## Results for single layers: band gap, ionisation energy and electron affinity

This table covers 12 single layers. For each it gives band gap, ionisation energy and electron affinity, as calculated with LDA using SIESTA 5.4.2. Before these calculations, all crystal structures had been relaxed with r2SCAN+rVV10.

| crystal | band gap (eV) | ionisation energy (eV) | electron affinity (eV) |
|---|---|---|---|
| Hf2TiS6 | 0.6 | 6.27 | 5.6 |
| GeSnS3 | 1.9 | 5.74 | 3.9 |
| HfSnO3 | 3.4 | 5.58 | 2.2 |
| B2O3 | 5.1 | 7.67 | 2.6 |
| Ge2Sb2S5 | 0.6 | 5.62 | 5.0 |
| MoTe4Br | 1.1 | 5.22 | 4.1 |
| WTe2 | 1.1 | 4.96 | 3.9 |
| MoSe2 | 1.5 | 5.69 | 4.2 |
| SnBiSbTe4 | 0.7 | 5.23 | 4.5 |
| Hg2MoO4 | 2.5 | 6.84 | 4.4 |
| WMoTe4 | 1.1 | 5.16 | 4.1 |
| Ag2WSe4 | 1.1 | 5.36 | 4.2 |

The electron affinity ranges from 2.2 eV for HfSnO3 to 5.6 eV for Hf2TiS6. Most pairs of crystals follow one pattern. The one with the larger electron affinity has the smaller band gap. Compare Hg2MoO4 and WTe2. The electron affinity is larger for Hg2MoO4 (4.4 eV) than for WTe2 (3.9 eV). The band gap is larger for Hg2MoO4 (2.5 eV) than for WTe2 (1.1 eV).